### Computed distance to the site's neighbours and change in volume per atom of point defects in crystals that contain oxygen

8 point defects in crystals that contain oxygen, each with its distance to the site's neighbours and change in volume per atom. The numbers come from my PET-OMat-S calculations in UPET 0.3.1.

```
crystal	crystal structure	defect	mean distance to neighbours (Å)	change in volume (%)
Sc2O3	R-3c	25% Pb	2.43	8.38
ZnO	rock salt	25% N	2.17	-0.34
Ga2O3	C2/m	8.33% Sn	2.00	3.02
KNaTaNbO6	F-43m	Mo-doped, cell of 40 atoms	1.99	-0.65
MgZn3O4	Pmm2	12.5% N	1.99	0.52
GaInO3	R3	25% Zn	1.94	-2.87
Ta2O5	Cmmm	Cr-doped, cell of 28 atoms	1.90	-1.65
Cu2O	Pn-3m	12.5% N	1.81	-0.52
```

Where the change in volume per atom is larger, the distance to the site's neighbours is mostly larger as well. Compare Cu2O with 12.5% N and GaInO3 with 25% Zn. The change in volume per atom of Cu2O with 12.5% N is larger (-0.52 % against -2.87 %), but its distance to the site's neighbours, 1.81 Å, is smaller than that of GaInO3 with 25% Zn, 1.94 Å. The distance to the site's neighbours ranges from 1.81 Å for Cu2O with 12.5% N to 2.43 Å for Sc2O3 with 25% Pb.